For 11 crystals of two elements, the volume per atom and elastic constant C13 were calculated with PBEsol, using VASP 6.6.1. The table collects the results.

| crystal | structure | volume per atom (Å³) | C13 (GPa) |
|---|---|---|---|
| Pd8Mo | I4/mmm | 14.5 | 185.58 |
| FeNi | P4/mmm | 10.8 | 163.31 |
| HfO2 | rutile | 12.3 | 157.58 |
| HfH2 | I4/mmm | 8.4 | 125.48 |
| Ni3Ge2 | P-6m2 | 12.7 | 96.31 |
| In2Ir | P4/mmm | 20.0 | 85.10 |
| Ni3S2 | R32 | 12.9 | 84.25 |
| Si9C | I-4 | 17.6 | 74.47 |
| Li3Pd | I4/mmm | 14.2 | 38.89 |
| Bi3Sb5 | R3m | 31.8 | 28.55 |
| BaMg4 | I4/mmm | 31.0 | 24.04 |

Crystals with a higher elastic constant C13 mostly have a smaller volume per atom. Compare Pd8Mo with HfH2: a higher elastic constant C13 for Pd8Mo (185.58 GPa against 125.48 GPa) comes with a larger volume per atom (14.5 Å³ against 8.4 Å³). Of all entries, Pd8Mo shows the highest elastic constant C13 and BaMg4 the lowest elastic constant C13.